Below are the maximum atomic spin moment, formation energy and band gap on the k-point mesh of 14 crystals that contain chromium. We calculated them with PBE+U, using VASP. Gaps under 0.1 eV are given as zero.

| crystal | max. spin moment of an atom (μB) | formation energy (eV/atom) | gap on the k-point mesh (eV) |
|---|---|---|---|
| Cr4FeCoO8 (Imm2) | 3.7 | -2.15 | 2.29 |
| Y2Cr2Al2O9 (Pbam) | 2.9 | -3.20 | 2.98 |
| Gd2V2Cr2P5 (Ibam) | 6.9 | -0.68 | 0.00 |
| Cr2Al4O9 (Pbam) | 3.0 | -2.88 | 1.66 |
| Ba4CrRuO8 (P4/mmm) | 2.7 | -2.60 | 0.00 |
| CrCu2F6 (P4_2/mnm) | 3.0 | -2.25 | 0.00 |
| Zn4CrGaO7 (P6_3/mmc) | 3.0 | -1.97 | 1.37 |
| K2Cr2Bi2O7 (C2/m) | 2.8 | -1.77 | 1.17 |
| EuCr4Tl8 (I4/mmm) | 6.8 | 0.34 | 0.00 |
| Mn3Cr2FeO8 (R-3m) | 4.5 | -1.91 | 0.18 |
| Cr2CdAs2O10 (Fddd) | 2.5 | -1.75 | 0.00 |
| CrTlO2F2 (P2_1/m) | 1.3 | -1.99 | 1.25 |
| Y3Cr5GeO14 (P3) | 3.0 | -2.71 | 1.73 |
| SrCrCoF7 (C2) | 2.9 | -3.18 | 3.07 |

On the whole, a crystal with a higher formation energy has a smaller band gap on the k-point mesh. This is a tendency, not a law. Zn4CrGaO7 and Ba4CrRuO8 break the pattern. With -1.97 eV/atom against -2.60 eV/atom, Zn4CrGaO7 has the higher formation energy. Its band gap on the k-point mesh of 1.37 eV is larger than the 0.00 eV of Ba4CrRuO8. Likewise, compare K2Cr2Bi2O7 with CrCu2F6. With -1.77 eV/atom, K2Cr2Bi2O7 has the higher formation energy, while CrCu2F6 has -2.25 eV/atom. Still, the band gap on the k-point mesh of K2Cr2Bi2O7 is larger: 1.17 eV, whereas CrCu2F6 has 0.00 eV.